Here I have collected density of states near the Fermi level, maximum atomic spin moment and mean nearest-neighbour distance for 15 films that contain cobalt. All values were calculated with PBEsol, using the unnamed code.

```
crystal            crystal structure                     film  DOS within 0.2 eV of the Fermi level (states/eV per atom)  max. spin moment of an atom (μB)  mean nearest-neighbour distance (Å)
Fe4CoPt5(110)                 P4/mmm                    7.6 Å                                                        1.1                               3.1                                 2.59
FeCo2Ni3(110)                   P4mm                    5.2 Å                                                        1.4                               2.9                                 2.41
Fe3Co5Ni5Ru2(010)                  –   9 Å, Ru at the surface                                                        1.4                               2.6                                 2.43
FeCo2Cu(001)                       –   8 Å, Cu at the surface                                                        0.8                               2.5                                 2.36
FeCo8Ni3(10-10)                P-31m                    3.7 Å                                                        1.4                               2.5                                 2.31
CoCu(11-20)                  WC type                    7.4 Å                                                        1.1                               1.8                                 2.36
CoRh(10-11)                     R-3m                    6.7 Å                                                        1.5                               1.8                                 2.46
CoCu2Ag(11-20)                 P-6m2                    5.2 Å                                                        0.8                               1.7                                 2.42
Al6Co4Ni5Ru5(110)                  –  10 Å, Co at the surface                                                        0.9                               1.7                                 2.44
Al4GaCo5(101)                 P4/mmm                   11.1 Å                                                        0.6                               1.4                                 2.41
CoRu(001)                       Cmcm                    9.8 Å                                                        1.3                               1.3                                 2.39
AlCoCu(110)                     I4mm                    4.0 Å                                                        0.9                               1.1                                 2.37
Al5Co4Pt(110)                 P4/mmm                    4.0 Å                                                        1.1                               1.1                                 2.43
Ga3Co2Ir(110)                 P4/mmm                    4.1 Å                                                        1.4                               0.9                                 2.48
VCo2Sn(110)                  Heusler                    4.2 Å                                                        1.3                               0.0                                 2.34
```

Knowing the maximum atomic spin moment of a crystal here says little about its density of states near the Fermi level. The largest maximum atomic spin moment in the table belongs to Fe4CoPt5(110) (3.1 μB), the smallest to VCo2Sn(110) (0.0 μB). The 5 crystals that contain iron have a mean maximum atomic spin moment of 2.7 μB, the others one of 1.3 μB.